For 14 crystals that contain oxygen, we calculated the net spin moments per atom with PBE, using VASP, and the results are collected in the table below. Before these calculations, the structures had been relaxed with LDA. The mean atomic mass listed here is fixed by the formula and is therefore not an outcome of the calculations.

| crystal | net moment per atom (μB) | mean atomic mass (u) |
|---|---|---|
| Ba2TaRuO6 (P4/mmm) | 0.10 | 65.3 |
| La2MnRuO6 (Fm-3m) | 0.39 | 53.0 |
| Ba2SrCo3O6 (C2) | 0.75 | 52.9 |
| BaSrRu2O6 (Imm2) | 0.35 | 52.3 |
| Fe2SeO (I-4m2) | 1.45 | 51.7 |
| CdNiO2 (P3m1) | 0.50 | 50.8 |
| MnCd2NiO4 (P3m1) | 0.84 | 50.3 |
| Cr2SeO (P-4m2) | 1.45 | 49.7 |
| TiNbVWO8 (Cm) | 0.14 | 42.0 |
| TiTaNbVO8 (Cm) | 0.20 | 41.7 |
| MnCo2O4 (spinel) | 0.00 | 33.8 |
| Ti2MnO4 (F-43m) | 0.11 | 30.7 |
| Mn2P2O7 (C2/m) | 0.91 | 25.8 |
| Na3FeO4 (Pmn2_1) | 0.38 | 23.6 |

Averaged over the 3 crystals that contain titanium, the net spin moment per atom is 0.15 μB, compared with 0.65 μB for the remaining ones. No clear connection between the net spin moment per atom and the mean atomic mass emerges from these values.